We ran PBEsol calculations in SIESTA for 11 crystals of four elements, and the table gives their densities of states near the Fermi level. Before these calculations, the structures were relaxed with PBE. The mean atomic mass needs no calculation, since the formula already fixes it.

```
crystal      structure  DOS within 0.2 eV of the Fermi level (states/eV per atom)  mean atomic mass (u)
Y4MgScOs2         R-3m                                                      0.844                100.67
BaV2PbSe6        P-6m2                                                      0.784                 92.02
BaCuRuAs2        I-4m2                                                      0.726                 90.36
TiTa2Nb2N5         R3m                                                      0.455                 66.56
Al3Cu4AgPt2         Cm                                                      0.387                 83.32
HfTiSi2Ge2          C2                                                      0.348                 71.30
Zr4AlInC2        P-6m2                                                      0.316                 66.34
Li2Mg3As2Te     P4/mmm                                                      0.260                 45.53
Li2Mg3As2Se     P4/mmm                                                      0.200                 39.45
Li2Mg3As2S      P4/mmm                                                      0.187                 33.59
Sr2TaBiO6       P4/mmm                                                      0.088                 66.12
```

For the density of states near the Fermi level, the two ends of the table are Sr2TaBiO6 at 0.088 states/eV per atom and Y4MgScOs2 at 0.844 states/eV per atom. In most pairs, the crystal with the higher density of states near the Fermi level also has the higher mean atomic mass. An exception appears with Li2Mg3As2Se (density of states near the Fermi level 0.200 states/eV per atom, mean atomic mass 39.45 u) and Sr2TaBiO6 (density of states near the Fermi level 0.088 states/eV per atom, mean atomic mass 66.12 u): the crystal with the higher density of states near the Fermi level, Li2Mg3As2Se, has the lower mean atomic mass. A mean density of states near the Fermi level of 0.216 states/eV per atom holds for the 3 crystals that contain lithium, compared with 0.493 states/eV per atom for the others.

These results do not show that each crystal can be made. Some of them exist only on paper.